### Calculated estimated Vickers hardness, bulk modulus and transverse speed of sound for crystals that contain silicon

The values in the table were obtained from PET-OMAD-S calculations in UPET 0.3.1 and cover the estimated Vickers hardness, bulk modulus and transverse speed of sound of 8 crystals that contain silicon.

```
crystal	structure	estimated Vickers hardness (GPa)	bulk modulus (GPa)	transverse speed of sound (km/s)
SiC	wurtzite	28	212.6	7.6
Si13C	R3	9	98.4	4.9
Si9C	Imm2	9	99.3	4.9
Si10GeC	Cm	8	94.7	4.5
SiGe	wurtzite	7	77.0	3.5
Si10Ge5Sn	P1	7	76.3	3.4
Si8GeSn3	C2	5	69.4	3.0
SiGe9	Cm	6	66.7	2.8
```

The bulk modulus ranged from 66.7 GPa for SiGe9 to 212.6 GPa for SiC, so these two crystals had the lowest and the highest bulk modulus in the set. The bulk modulus and the transverse speed of sound mostly rose together: crystals with a higher bulk modulus generally showed a higher transverse speed of sound. We compared the 5 crystals that contain germanium with the rest: their mean bulk modulus was 76.8 GPa, compared with 136.8 GPa for the others.